# Calculated density and volume per atom of crystals of space group Pnma

In this section we turn to 18 crystals of space group Pnma, whose density and volume per atom were calculated with PBE using VASP and are set out in the table below. The mean atomic mass is listed alongside the calculated values, although it follows simply from the composition given by the formula.

```
crystal  density (g/cm³)  mean atomic mass (u)  volume per atom (Å³)
Rh2Sn             11.120                   108                16.153
HfVC               9.571                    80                13.963
MoAs               8.617                    85                16.465
MgAuP              7.782                    84                17.942
Co2Si              7.610                    49                10.616
MnNiP              7.039                    48                11.372
LaFeO3             6.800                    49                11.855
TaTlS3             6.527                    96                24.499
CeSi               6.002                    84                23.269
AgS                5.300                    70                21.921
SeO3               5.041                    32                10.457
MnO2               4.708                    29                10.221
BaBr2              4.640                    99                35.446
CaZrO3             4.519                    36                13.176
SrSnS3             4.107                    61                24.463
ScF3               3.711                    25                11.405
BeAl2O4            3.597                    18                 8.373
KNaSe              2.705                    47                28.868
```

The volumes per atom range from 8.373 Å³ for BeAl2O4 up to 35.446 Å³ for BaBr2. The mean atomic mass broadly follows the volume per atom, so that crystals whose volume per atom is larger tend to have a mean atomic mass that is higher too. A departure from this tendency is seen for KNaSe and Rh2Sn. Of the two, KNaSe has the larger volume per atom, 28.868 Å³ compared with 16.153 Å³, whereas its mean atomic mass, 47 u, is lower than the 108 u of Rh2Sn. Grouping the crystals shows a mean volume per atom of 10.816 Å³ for the 5 that contain oxygen, set against 19.722 Å³ for all the others.